## Crystals of space group I4/mmm: volume per atom and minimum optical phonon frequency

Calculated volume per atom and minimum optical phonon frequency of 8 crystals of space group I4/mmm are given below. Method: r2SCAN. Program: unnamed code.

```
crystal   volume per atom (Å³)  min. optical phonon at Γ (cm⁻¹)
Th2SeN2                   20.6                               52
Hf2Ag                     20.5                              106
NaZn2Ge2                  18.8                               55
Ta2O5                     18.8                             -186
Ba2PbO4                   17.8                               72
NiPdSn                    16.0                               76
Y3InN4                    14.2                              116
Sc4AlN5                   10.9                             -113
```

Minimum optical phonon frequency and volume per atom show no clear relation in this table. Of the crystals listed, 3 contain nitrogen. Their mean volume per atom is 15.2 Å³, against 18.4 Å³ for the others. Phonon frequencies are listed with imaginary values shown as negative numbers. Any negative value therefore indicates that the structure is unstable in this form.